## Numerical experiment: bulk modulus, elastic constant C44 and entropy at 298 K of crystals of space group I4_1/amd

For each of 20 crystals of space group I4_1/amd, the bulk modulus, elastic constant C44 and entropy at 298 K were calculated with PBEsol in VASP and entered in the table below.

| crystal | bulk modulus (GPa) | C44 (GPa) | entropy at 298 K (J/(K·mol of atoms)) |
|---|---|---|---|
| CrB | 322.5 | 242.41 | 13 |
| WB | 362.2 | 240.20 | 21 |
| MoB | 329.0 | 227.17 | 17 |
| HfSiO4 | 234.9 | 112.17 | 15 |
| LiTiO2 | 186.1 | 106.34 | 14 |
| Ge2C | 118.3 | 94.62 | 23 |
| SnSiO4 | 206.5 | 85.29 | 16 |
| ScAsO4 | 156.3 | 82.14 | 18 |
| LuPO4 | 157.1 | 81.56 | 17 |
| LiLuO2 | 109.5 | 71.81 | 23 |
| SiGe2 | 77.0 | 66.56 | 28 |
| YAsO4 | 136.7 | 62.09 | 19 |
| Ge2Sn | 55.9 | 41.81 | 37 |
| LaVO4 | 116.5 | 34.36 | 21 |
| SiSn2 | 66.0 | 34.23 | 42 |
| ZrTiO4 | 200.4 | 31.46 | 19 |
| YTaO4 | 137.1 | 29.33 | 23 |
| CaMoO4 | 77.8 | 23.50 | 23 |
| BaCu2O2 | 76.9 | 16.69 | 33 |
| AuF | 26.3 | 11.28 | 41 |

- The bulk modulus ranges from 26.3 GPa for AuF to 362.2 GPa for WB.
- The bulk modulus and the entropy at 298 K broadly run against each other: crystals whose bulk modulus is higher mostly have a lower entropy at 298 K.
- WB and LiTiO2 do not fit the pattern. With 362.2 GPa, WB has a higher bulk modulus than LiTiO2 with 186.1 GPa, yet the entropy at 298 K of WB (21 J/(K·mol of atoms)) is higher than that of LiTiO2 (14 J/(K·mol of atoms)).
- The same holds for YTaO4 relative to LaVO4. Its bulk modulus is higher (137.1 GPa against 116.5 GPa), while its entropy at 298 K is higher (23 J/(K·mol of atoms) against 21 J/(K·mol of atoms)).
- Down the group the bulk modulus rises at each step: CrB 322.5 GPa, MoB 329.0 GPa, WB 362.2 GPa.